## Films with (311) faces: density of states near the Fermi level and work function

The density of states near the Fermi level and work function of 10 films with (311) faces were calculated with PBE in GPAW 26.7.0 and are gathered in the table that follows.

| crystal | crystal structure | film | DOS within 0.2 eV of the Fermi level (states/eV per atom) | work function (eV) |
|---|---|---|---|---|
| Ag(311) | fcc | 12.5 Å | 0.263 | 4.26 |
| FeAu4(311) | – | 12 Å, Fe at the surface | 0.775 | 4.36 |
| AlAu4(311) | – | 12 Å, Al at the surface | 0.343 | 4.60 |
| W(311) | bcc | 4.8 Å | 0.947 | 4.29 |
| Au(311) | – | 12 Å, Au at the surface | 0.301 | 5.02 |
| LiAl3(311) | Cu3Au type | 12.1 Å | 0.364 | 3.97 |
| CoAu4(311) | – | 12 Å, Co at the surface | 0.878 | 5.09 |
| Be2B(311) | antifluorite | 11.0 Å | 0.317 | 4.85 |
| NiAs2(311) | fluorite | 8.8 Å | 0.523 | 4.54 |
| Ni(311) | fcc | 9.5 Å | 1.677 | 4.68 |

The density of states near the Fermi level and the work function show no clear relation in this table. The density of states near the Fermi level ranges from 0.263 states/eV per atom for Ag(311) to 1.677 states/eV per atom for Ni(311).